Mean nearest-neighbour distance and elastic constant C13 of crystals that contain caesium

For 6 crystals that contain caesium, the table gives the mean nearest-neighbour distance and elastic constant C13. These are calculated values, obtained with PBE in VASP 6.6.1.

```json
[
  {"crystal": "Cs2BrCl", "structure": "P4/mmm", "mean nearest-neighbour distance (Å)": 3.704, "C13 (GPa)": 5.31},
  {"crystal": "CsLi3O2", "structure": "P-3m1", "mean nearest-neighbour distance (Å)": 2.067, "C13 (GPa)": 6.38},
  {"crystal": "CsRbAu2", "structure": "P4/mmm", "mean nearest-neighbour distance (Å)": 3.678, "C13 (GPa)": 6.73},
  {"crystal": "CsK3Cl4", "structure": "R-3m", "mean nearest-neighbour distance (Å)": 3.249, "C13 (GPa)": 12.03},
  {"crystal": "CsKF2", "structure": "P4/mmm", "mean nearest-neighbour distance (Å)": 2.912, "C13 (GPa)": 12.75},
  {"crystal": "Cs2SnH6O6", "structure": "R-3", "mean nearest-neighbour distance (Å)": 1.326, "C13 (GPa)": 17.70}
]
```

The mean nearest-neighbour distance ranges from 1.326 Å for Cs2SnH6O6 up to 3.704 Å for Cs2BrCl. On the whole, the mean nearest-neighbour distance is smaller where the elastic constant C13 is higher, although this is a tendency and not a strict rule. CsK3Cl4 and CsLi3O2 go against this. Although CsK3Cl4 has the higher elastic constant C13 of the two (12.03 GPa and 6.38 GPa), its mean nearest-neighbour distance of 3.249 Å is larger than the 2.067 Å of CsLi3O2.